Crystals of space group Cm that contain arsenic: volume per atom and bulk modulus

Listed are 12 crystals of space group Cm that contain arsenic together with their volume per atom and bulk modulus. The numbers come from calculations with MACE-MPA-0, run in MACE 0.3.16. The mean atomic mass is not a calculated result. It follows directly from the chemical formula.

```json
[
  {"crystal": "Y2TaAsO8", "volume per atom (Å³)": 12.526, "mean atomic mass (u)": 46.8, "bulk modulus (GPa)": 145},
  {"crystal": "Al6SbAs3P2", "volume per atom (Å³)": 23.261, "mean atomic mass (u)": 47.5, "bulk modulus (GPa)": 81},
  {"crystal": "ScBAs2", "volume per atom (Å³)": 17.456, "mean atomic mass (u)": 51.4, "bulk modulus (GPa)": 63},
  {"crystal": "Al3SbAsP", "volume per atom (Å³)": 24.157, "mean atomic mass (u)": 51.4, "bulk modulus (GPa)": 74},
  {"crystal": "Al6Ga2As7P", "volume per atom (Å³)": 23.109, "mean atomic mass (u)": 53.5, "bulk modulus (GPa)": 81},
  {"crystal": "AlGaInAsP2", "volume per atom (Å³)": 23.500, "mean atomic mass (u)": 58.1, "bulk modulus (GPa)": 73},
  {"crystal": "Al4Ga2InAs6P", "volume per atom (Å³)": 23.850, "mean atomic mass (u)": 60.2, "bulk modulus (GPa)": 74},
  {"crystal": "Ga3SbAsP", "volume per atom (Å³)": 24.429, "mean atomic mass (u)": 72.8, "bulk modulus (GPa)": 61},
  {"crystal": "Ga2In4SbAs2P3", "volume per atom (Å³)": 26.947, "mean atomic mass (u)": 80.3, "bulk modulus (GPa)": 57},
  {"crystal": "AlGa2In2SbAs4", "volume per atom (Å³)": 27.059, "mean atomic mass (u)": 81.8, "bulk modulus (GPa)": 55},
  {"crystal": "TaNbAs3P", "volume per atom (Å³)": 17.652, "mean atomic mass (u)": 88.3, "bulk modulus (GPa)": 147},
  {"crystal": "In3SbAsP", "volume per atom (Å³)": 30.391, "mean atomic mass (u)": 95.4, "bulk modulus (GPa)": 50}
]
```

Crystals with a larger volume per atom tend to have a lower bulk modulus, though the trend has exceptions. There are exceptions, Al6SbAs3P2 among them. Its volume per atom (23.261 Å³) is larger than that of ScBAs2 (17.456 Å³), while its bulk modulus (81 GPa) is higher than that of ScBAs2 (63 GPa).